For each of 11 crystals of space group Cm, the table gives the band gap, density and volume per atom as calculated with PBEsol in SIESTA 5.4.2.

```
crystal       band gap (eV)  density (g/cm³)  volume per atom (Å³)
Ni3Sn2Bi2              0.00            10.30                  19.2
Ge4Sn3C3               0.00             6.04                  18.8
Zn2Hg3Te4Se            0.00             6.96                  31.5
InAgSn                 0.00             7.78                  24.3
Al5Ni2Cu2Rh            0.00             5.91                  13.6
Ti7TaSiC3              0.00             5.57                  14.4
AlIn3N4                0.41             6.16                  14.4
Y4Sc2GaInN8            0.69             5.97                  12.9
Zn2Cd2HgSeS4           0.93             5.36                  23.6
AlIn3P4                1.18             4.22                  24.4
Sc2AlGaIn2N6           1.86             5.12                  13.5
```

Crystals with a higher density tend to have a smaller band gap. The tendency does not hold for AlIn3N4 and Ti7TaSiC3. Here the crystal with the higher density, AlIn3N4 (6.16 g/cm³ against 5.57 g/cm³), has the larger band gap (0.41 eV against 0.00 eV). The highest density in the table belongs to Ni3Sn2Bi2, at 10.30 g/cm³, and the lowest to AlIn3P4, at 4.22 g/cm³.